In the table, 16 films with (100) faces are given with their electron affinity, ionisation energy and band gap, which were obtained from PBEsol+D3 calculations in SIESTA. All structures had been relaxed beforehand, with PBEsol.

```
crystal,crystal structure,film,electron affinity (eV),ionisation energy (eV),band gap (eV)
CaCdF4(100),C2/m,18.7 Å,3.51,7.9,4.35
Si2GeN4(100),P2_1/m,13.5 Å,5.60,6.9,1.28
GaInO3(100),C2/m,12.7 Å,4.96,6.7,1.73
Na2MgCl4(100),Pbam,17.2 Å,2.36,6.5,4.10
MgZn4S5(100),I-4,8.6 Å,4.08,5.9,1.78
ZnCd2SeS2(100),I-4m2,4.1 Å,3.46,5.7,2.25
Cd5Te3Se2(100),I-4m2,4.5 Å,3.46,5.5,2.00
ZnGeN2(100),Pna2_1,13.6 Å,4.26,5.4,1.18
AlB2N3(100),I-4m2,6.8 Å,4.01,5.4,1.40
Mg2HgTe2Se(100),Imm2,6.7 Å,3.54,5.4,1.84
Ga2AsP(100),P-4m2,5.9 Å,4.87,5.0,0.15
AlGaAg2As2I2(100),C2,9.2 Å,4.10,4.7,0.64
NaLiAl2Se4(100),C222_1,9.1 Å,3.50,4.7,1.19
MgSiN2(100),Pna2_1,13.2 Å,2.37,4.7,2.31
AlGaInSb3(100),Imm2,8.9 Å,3.84,4.5,0.70
CuBiS2(100),Pnma,15.4 Å,4.26,4.5,0.27
```

- The electron affinity of Si2GeN4(100), 5.60 eV, is the largest value in the table. At the other end, 2.36 eV is obtained for Na2MgCl4(100).
- A tendency can be seen for the electron affinity to be smaller in crystals whose band gap is larger.
- An exception is found for GaInO3(100) and AlGaInSb3(100): the band gap of GaInO3(100) is larger (1.73 eV against 0.70 eV), yet its electron affinity is larger (4.96 eV against 3.84 eV).